### Computed values for crystals that contain antimony: mean nearest-neighbour distance, density and band gap

This table covers 7 crystals that contain antimony. For each, the mean nearest-neighbour distance, density and band gap were computed with revTPSS. VASP was used.

```
crystal     structure  mean nearest-neighbour distance (Å)  density (g/cm³)  band gap (eV)
Al2SbAs         P-4m2                                 2.54              4.0          0.771
Al2SbP          P-4m2                                 2.48              3.5          0.644
Al3GaB2Sb6       P31m                                 2.44              5.0          0.000
In2SbP          P-4m2                                 2.66              5.2          0.000
Ga2SbP          P-4m2                                 2.47              5.0          0.202
Li3Sb           Fm-3m                                 2.81              3.5          0.833
NaLiSb2Se4       Pmm2                                 2.80              5.0          0.227
```

For Al2SbP 0.644 eV, Ga2SbP 0.202 eV, In2SbP 0.000 eV, a single element moves down its group. Each step lowers the band gap. In most cases, a larger band gap goes with a lower density. Exceptions may occur. Al2SbAs is an exception. Its band gap is larger than that of Al2SbP (0.771 eV against 0.644 eV). Yet its density, 4.0 g/cm³, is higher than that of Al2SbP, 3.5 g/cm³.